Below are the work function, mean nearest-neighbour distance and density of states near the Fermi level of 9 films with (001) faces that contain germanium. All values come from PBEsol calculations run in GPAW.

```
crystal           crystal structure                     film  work function (eV)  mean nearest-neighbour distance (Å)  DOS within 0.2 eV of the Fermi level (states/eV per atom)
Hf2W5Si5Ge3(001)                  –  12 Å, Hf at the surface               3.660                                2.574                                                      0.933
Ti2SiGe3(001)                  P2/c                    4.3 Å               3.943                                2.543                                                      0.728
MoGe(001)                     P2_13                    7.4 Å               4.255                                2.509                                                      0.695
MoGe2(001)                   I4/mmm                   12.3 Å               4.439                                2.657                                                      0.644
NiRuGe2(001)                   P2_1                    9.5 Å               4.566                                2.385                                                      0.601
CoNiSiGe(001)                P2_1/m                    5.8 Å               4.493                                2.284                                                      0.566
RhGe(001)                      Pnma                    9.7 Å               4.629                                2.442                                                      0.526
Ta3Ga2Si3Ge(001)                  –  13 Å, Ga at the surface               4.119                                2.600                                                      0.445
WSiGe(001)                     C2/m                   18.1 Å               4.904                                2.599                                                      0.363
```

Ranked by work function, WSiGe(001) stands at the top with 4.904 eV and Hf2W5Si5Ge3(001) at the bottom with 3.660 eV. In general, the density of states near the Fermi level is lower where the work function is larger, with some exceptions. The trend does not hold for NiRuGe2(001) and Ta3Ga2Si3Ge(001). Although NiRuGe2(001) has the larger work function (4.566 eV against 4.119 eV), its density of states near the Fermi level is higher: 0.601 states/eV per atom against 0.445 states/eV per atom.